Using r2SCAN+SOC in the unnamed plane-wave code, I worked out the density of states near the Fermi level, Fermi velocity and volume per atom for 12 crystals that contain ruthenium, and these calculated values make up the table below.

```json
[
  {"crystal": "TiAgRuW", "structure": "P4mm", "DOS within 0.2 eV of the Fermi level (states/eV per atom)": 0.5, "mean Fermi velocity (×10⁵ m/s)": 3.5, "volume per atom (Å³)": 15.9},
  {"crystal": "NbRu", "structure": "CsCl type", "DOS within 0.2 eV of the Fermi level (states/eV per atom)": 1.5, "mean Fermi velocity (×10⁵ m/s)": 3.2, "volume per atom (Å³)": 15.8},
  {"crystal": "Ti2AlRu", "structure": "P3m1", "DOS within 0.2 eV of the Fermi level (states/eV per atom)": 0.8, "mean Fermi velocity (×10⁵ m/s)": 2.8, "volume per atom (Å³)": 15.7},
  {"crystal": "NbAl2Ru", "structure": "I-4m2", "DOS within 0.2 eV of the Fermi level (states/eV per atom)": 0.5, "mean Fermi velocity (×10⁵ m/s)": 4.1, "volume per atom (Å³)": 15.1},
  {"crystal": "TaAl2Ru", "structure": "I-4m2", "DOS within 0.2 eV of the Fermi level (states/eV per atom)": 0.4, "mean Fermi velocity (×10⁵ m/s)": 4.7, "volume per atom (Å³)": 15.1},
  {"crystal": "TiIrRuW", "structure": "P4mm", "DOS within 0.2 eV of the Fermi level (states/eV per atom)": 0.9, "mean Fermi velocity (×10⁵ m/s)": 2.9, "volume per atom (Å³)": 15.0},
  {"crystal": "AgRu2W", "structure": "Heusler", "DOS within 0.2 eV of the Fermi level (states/eV per atom)": 0.9, "mean Fermi velocity (×10⁵ m/s)": 3.2, "volume per atom (Å³)": 14.9},
  {"crystal": "Pt3Ru", "structure": "P4/mmm", "DOS within 0.2 eV of the Fermi level (states/eV per atom)": 1.2, "mean Fermi velocity (×10⁵ m/s)": 3.5, "volume per atom (Å³)": 14.8},
  {"crystal": "TiRu", "structure": "CsCl type", "DOS within 0.2 eV of the Fermi level (states/eV per atom)": 0.2, "mean Fermi velocity (×10⁵ m/s)": 6.7, "volume per atom (Å³)": 14.4},
  {"crystal": "AlRu2W", "structure": "Heusler", "DOS within 0.2 eV of the Fermi level (states/eV per atom)": 1.0, "mean Fermi velocity (×10⁵ m/s)": 2.3, "volume per atom (Å³)": 14.1},
  {"crystal": "VIrRuGe", "structure": "P4mm", "DOS within 0.2 eV of the Fermi level (states/eV per atom)": 0.8, "mean Fermi velocity (×10⁵ m/s)": 3.8, "volume per atom (Å³)": 13.7},
  {"crystal": "PdRuSi2", "structure": "P4/mmm", "DOS within 0.2 eV of the Fermi level (states/eV per atom)": 0.4, "mean Fermi velocity (×10⁵ m/s)": 5.5, "volume per atom (Å³)": 13.2}
]
```

The data suggest that the Fermi velocity tends to decrease as the density of states near the Fermi level increases, even if not every crystal follows this. Pt3Ru goes against this. Its density of states near the Fermi level is higher than that of Ti2AlRu (1.2 states/eV per atom against 0.8 states/eV per atom), yet its Fermi velocity is higher (3.5 ×10⁵ m/s against 2.8 ×10⁵ m/s). Of the crystals in the table, TiRu has the highest Fermi velocity (6.7 ×10⁵ m/s) and AlRu2W has the lowest Fermi velocity (2.3 ×10⁵ m/s).

These results do not show whether all of the crystals can be made in practice, and some of them have only been proposed on paper.